Each row holds one of 6 point defects in crystals that contain germanium, with its density of states near the Fermi level and change in volume per atom as calculated by rev-vdW-DF2 in Quantum ESPRESSO 7.5.

| crystal | crystal structure | defect | DOS within 0.4 eV of the Fermi level (states/eV per atom) | change in volume (%) |
|---|---|---|---|---|
| GaGe2SbTe5 | P3m1 | 20% As | 0.398 | −4.81 |
| InGe2SbTe5 | P3m1 | 5% Bi | 0.346 | −0.30 |
| Ti2Ge2Te5 | P-3m1 | 12.5% Al | 0.690 | −0.16 |
| GaGe2BiTe5 | P3m1 | 5% Br | 0.374 | 0.63 |
| Si3Ge5Sn3C | P3m1 | 20% Al | 0.190 | 1.45 |
| GeSnSe4 | P2/m | Sb-doped, cell of 24 atoms | 0.334 | 4.47 |

In most cases, a crystal whose density of states near the Fermi level is higher has a smaller change in volume per atom. Compare Ti2Ge2Te5 with 12.5% Al with GaGe2SbTe5 with 20% As: Ti2Ge2Te5 with 12.5% Al has a higher density of states near the Fermi level (0.690 states/eV per atom against 0.398 states/eV per atom), and still its change in volume per atom is larger (−0.16 % against −4.81 %). Sb-doped GeSnSe4 has the largest change in volume per atom in the table, at 4.47 %, and GaGe2SbTe5 with 20% As has the smallest, at −4.81 %.